The band gap, ionisation energy and surface energy given here for 18 films with (100) faces that contain phosphorus are calculated values (PBE, GPAW).

```
crystal	crystal structure	film	band gap (eV)	ionisation energy (eV)	surface energy (J/m²)
Li3PSe4(100)	I-42m	6.0 Å	1.90	5.2	0.332
In3SbAsP(100)	Imm2	6.6 Å	0.26	4.7	0.468
In5SbAs2P2(100)	Imm2	6.6 Å	0.59	5.0	0.497
Li3PSe2S2(100)	P-42_1m	6.2 Å	2.45	5.9	0.186
GaIn2As2P(100)	Imm2	6.3 Å	0.56	4.9	0.570
AlGa2As2P(100)	Imm2	8.0 Å	1.20	5.1	0.696
Al2GaAs2P(100)	I-4m2	4.0 Å	1.88	5.4	0.605
Al4GaAs2P3(100)	Imm2	5.9 Å	0.39	5.3	0.867
Al3Sb2P(100)	I-4m2	10.6 Å	0.42	4.8	0.579
BaZnPF(100)	P4/nmm	6.3 Å	0.82	3.7	0.619
Al5P4N(100)	Imm2	7.5 Å	1.50	5.7	0.775
Al2InAs2P(100)	Imm2	4.1 Å	1.89	5.5	0.530
VPO4(100)	I-4	5.2 Å	0.79	5.7	0.299
Li3PS4(100)	I-42m	5.6 Å	2.68	5.7	0.412
GaPO4(100)	I-4	7.5 Å	3.04	8.1	0.816
Al3B2P5(100)	Imm2	7.2 Å	0.95	5.5	0.848
AlIn2AsP2(100)	Imm2	4.2 Å	1.91	5.5	0.497
Ga2AsP(100)	Pmn2_1	7.9 Å	1.21	5.2	0.625
```

- Of the crystals in the table, GaPO4(100) has the highest ionisation energy (8.1 eV) and BaZnPF(100) the lowest ionisation energy (3.7 eV).
- A larger band gap is mostly accompanied by a higher ionisation energy in this table.
- An exception is Li3PSe4(100): its band gap is larger than that of VPO4(100) (1.90 eV against 0.79 eV), yet its ionisation energy is lower (5.2 eV against 5.7 eV).
- A further exception is BaZnPF(100): its band gap of 0.82 eV is larger than that of Al4GaAs2P3(100) (0.39 eV), yet its ionisation energy of 3.7 eV is lower than that of Al4GaAs2P3(100) (5.3 eV).